# Density of states near the Fermi level and work function of films that contain oxygen

Calculation setup: PBEsol, code CP2K. The table gives density of states near the Fermi level and work function for 7 films that contain oxygen. The structures had been relaxed with PBE beforehand.

```
crystal,crystal structure,film,DOS within 0.2 eV of the Fermi level (states/eV per atom),work function (eV)
LiTiO2(100),I4_1/amd,6.1 Å,0.241,2.600
TiNbO4(100),I-4m2,3.9 Å,0.425,4.218
MnFeO2(001),I4_1/amd,4.5 Å,0.493,3.631
CoPdO2(11-20),R-3m,8.6 Å,0.566,4.633
PtIrO4(100),P-42_1m,9.1 Å,0.589,6.808
CuO(101),P4_2/mmc,7.7 Å,0.697,5.546
IrO2(100),rutile,9.1 Å,0.759,6.372
```

- Density of states near the Fermi level ranges from 0.241 states/eV per atom for LiTiO2(100) to 0.759 states/eV per atom for IrO2(100).
- As a rule, density of states near the Fermi level and work function go up together here: a higher density of states near the Fermi level mostly comes with a larger work function.
- MnFeO2(001) goes against this: its density of states near the Fermi level is higher than that of TiNbO4(100) (0.493 states/eV per atom against 0.425 states/eV per atom), yet its work function is smaller (3.631 eV against 4.218 eV).